Results for crystals with the rock-salt structure that contain tellurium: volume per atom and band gap

The table below lists the volume per atom and band gap of 7 crystals with the rock-salt structure that contain tellurium. All values were calculated with MS2 in VASP.

| crystal | volume per atom (Å³) | band gap (eV) |
|---|---|---|
| HgTe | 26.91 | 0.0 |
| YbTe | 30.63 | 1.4 |
| BaTe | 43.45 | 1.9 |
| SrTe | 37.54 | 2.1 |
| SnTe | 31.04 | 0.0 |
| LaTe | 33.19 | 0.0 |
| PbTe | 33.60 | 0.7 |

As a rule, though with some deviations, the crystals whose band gap is larger are also those whose volume per atom is larger. YbTe and LaTe do not follow the tendency. The band gap is 1.4 eV for YbTe and 0.0 eV for LaTe, so larger for YbTe, while the volume per atom of YbTe (30.63 Å³) is smaller than that of LaTe (33.19 Å³).